## The volume per atom, Debye temperature and density of crystals that contain gallium, calculated

Listed below are 13 crystals that contain gallium with their volume per atom, Debye temperature and density. All values were calculated with PET-OMat-S+D3(BJ), using UPET 0.3.1.

```
crystal         structure  volume per atom (Å³)  elastic Debye temperature (K)  density (g/cm³)
Al6GaAs7            I-4m2                  22.8                            371            3.933
AlGaSbP              Pmm2                  24.3                            333            4.260
Ga3AsP2              Imm2                  21.0                            382            4.552
AlGaInAs3              P1                  24.6                            294            4.911
Ga12BiSb2As3P6         P1                  23.1                            312            5.088
ScAlGaN3             Imm2                   9.7                            795            5.219
Ga2TeSe2               P1                  26.7                            221            5.288
Ga5InAs6             P3m1                  23.9                            293            5.293
ScAlGa2In2N6           P1                  13.0                            508            5.576
Sc6GaIn2N9          P-31m                  11.4                            675            5.635
AlGaInN3               Cm                  12.4                            560            5.659
GaInCu2O4            R-3m                  12.5                            353            6.238
AlGaRu               Fdd2                  13.7                            469            7.964
```

A larger volume per atom tends to go with a lower Debye temperature, though not in every case. One exception: Ga3AsP2 has a larger volume per atom than GaInCu2O4, 21.0 Å³ against 12.5 Å³, but a higher Debye temperature, 382 K against 353 K. Taking the 3 crystals that contain scandium, the Debye temperature averages 659 K, against 359 K for the remainder. The Debye temperature ranges from 221 K for Ga2TeSe2 to 795 K for ScAlGaN3.